For 9 crystals that contain hafnium I calculated the effective electron mass, minimum direct gap and mean nearest-neighbour distance with PBE+D3(BJ), using VASP. The results are in the table. Unlike the other columns, the mean atomic mass came from the formula alone.

```
crystal	electron mass (mₑ)	minimum direct gap (eV)	mean nearest-neighbour distance (Å)	mean atomic mass (u)
HfSiGe2O8 (Pmm2)	0.4	2.683	1.8447	40.0
HfSeS (Pm)	0.4	0.389	2.5764	96.5
Hf3Se2S4 (P-3m1)	0.5	1.327	2.5645	91.3
ZrHfTiS6 (R3)	0.6	0.900	2.4626	56.7
ZrHf2S6 (P-3m1)	0.6	1.460	2.5428	71.2
ZrHf2TiS8 (C2/m)	0.6	0.346	2.4913	62.7
Hf3PtS8 (P2/m)	0.7	1.089	2.4855	82.3
HfBrN (R-3m)	1.0	2.407	2.3700	90.8
ZrHfO4 (C2/m)	1.2	4.303	2.1005	55.6
```

Of all the crystals in the table, HfSeS came out with the largest mean nearest-neighbour distance, 2.5764 Å, while HfSiGe2O8 came out with the smallest mean nearest-neighbour distance, 1.8447 Å. There was a general tendency for a higher mean atomic mass to go with a larger mean nearest-neighbour distance. One exception was HfBrN: its mean atomic mass was higher than that of ZrHf2TiS8 (90.8 u against 62.7 u), yet its mean nearest-neighbour distance was smaller (2.3700 Å against 2.4913 Å).